For 16 crystals that contain lithium we compute the maximum atomic spin moment, formation energy and band gap on the k-point mesh with PBE+U, using VASP 6.6.1, and collect the results in the table below. A gap below 0.1 eV counts as zero. The column of mean atomic masses follows from the formulas and owes nothing to the calculations.

```
crystal       structure  max. spin moment of an atom (μB)  formation energy (eV/atom)  gap on the k-point mesh (eV)  mean atomic mass (u)
LiVPdO4            Imma                               0.0                       -1.89                          0.91                 32.61
Na6Li2Ni5O10         Cm                               1.1                       -1.38                          1.05                 26.32
LiAlNi2O4        P4/nmm                               1.8                       -1.78                          0.59                 26.91
LiNiPO4            Pnma                               1.8                       -2.38                          4.49                 22.94
Li2V3SbO8          R-3m                               1.9                       -2.42                          1.91                 29.75
Li2TiCo2O5           C2                               2.7                       -2.26                          1.93                 25.96
Li4Cr3AlO8           C2                               2.9                       -2.57                          3.66                 21.17
Li3CrP2O8          C2/m                               2.9                       -2.68                          2.57                 18.77
LiCr2Cu3F12        Cmmm                               2.9                       -2.45                          0.00                 29.42
Na3Li5MnO6       Cmc2_1                               3.0                       -1.86                          1.00                 16.97
Li6FeO4              P1                               3.6                       -1.91                          2.37                 14.68
Li2Mn3TeO8       P6_3mc                               4.2                       -2.01                          0.23                 31.02
LiMnCuO2           Pnma                               4.2                       -1.30                          0.00                 31.48
Li6Mn2CoO6         C2/c                               4.5                       -1.91                          2.11                 20.43
Li4EuPt            Pmma                               6.8                       -0.30                          0.00                 62.47
Li2GdZn9           C2/m                               7.0                       -0.22                          0.00                 63.30
```

A higher mean atomic mass tends to go with a smaller band gap on the k-point mesh in this table. LiVPdO4 and LiCr2Cu3F12 depart from the trend. With a mean atomic mass of 32.61 u, LiVPdO4 exceeds LiCr2Cu3F12 (29.42 u), yet the band gap on the k-point mesh of LiVPdO4, 0.91 eV, is larger than that of LiCr2Cu3F12, 0.00 eV.